The transverse speed of sound, longitudinal speed of sound and elastic constant C44 of crystals that contain platinum

Using LAMMPS and EAM, I worked out the transverse speed of sound, longitudinal speed of sound and elastic constant C44 of 17 crystals that contain platinum. The results are gathered in the table.

\begin{tabular}{lrrr}
\hline
crystal & transverse speed of sound (km/s) & longitudinal speed of sound (km/s) & C44 (GPa) \\
\hline
AgPtMo6 (Pm-3) & 3.133 & 5.9 & 93 \\
Al4NiPt (I422) & 1.114 & 3.3 & 14 \\
CoCu2Pt (R3m) & 1.875 & 4.0 & 40 \\
FePd3Pt4 (P-4m2) & 2.045 & 4.6 & 95 \\
Ni2PdPt (I4/mmm) & 2.022 & 4.5 & 90 \\
Fe7Pd6Pt (P4/mmm) & 2.260 & 4.8 & 86 \\
Au8Pt (I4/mmm) & 1.193 & 3.2 & 44 \\
Co5Ni2Pt3 (P4/mmm) & 2.107 & 4.5 & 101 \\
TiPdPt2 (P4mm) & 1.752 & 4.1 & 60 \\
FeCo2Pt (P4/mmm) & 1.937 & 4.4 & 88 \\
Ni4Pt (R-3m) & 2.341 & 4.7 & 61 \\
AlCuPt2 (P3m1) & 1.829 & 4.0 & 37 \\
Pt4W (I4/m) & 1.353 & 3.6 & 53 \\
Ta8Pt (I4/mmm) & 1.938 & 4.0 & 82 \\
Fe2Co3Pt (P-3m1) & 2.615 & 5.4 & 69 \\
CoNiCuPt (P4mm) & 2.082 & 4.3 & 93 \\
Cu8Pt (I4/mmm) & 2.253 & 4.3 & 87 \\
\hline
\end{tabular}

The longitudinal speed of sound and the elastic constant C44 largely move in step: the higher the one, the higher the other, as a rule. Fe2Co3Pt and CoNiCuPt break the pattern. With 5.4 km/s, Fe2Co3Pt has the higher longitudinal speed of sound (against 4.3 km/s for CoNiCuPt), while its elastic constant C44 of 69 GPa is lower than the 93 GPa of CoNiCuPt. The highest elastic constant C44 in the table belongs to Co5Ni2Pt3, at 101 GPa, and the lowest to Al4NiPt, at 14 GPa.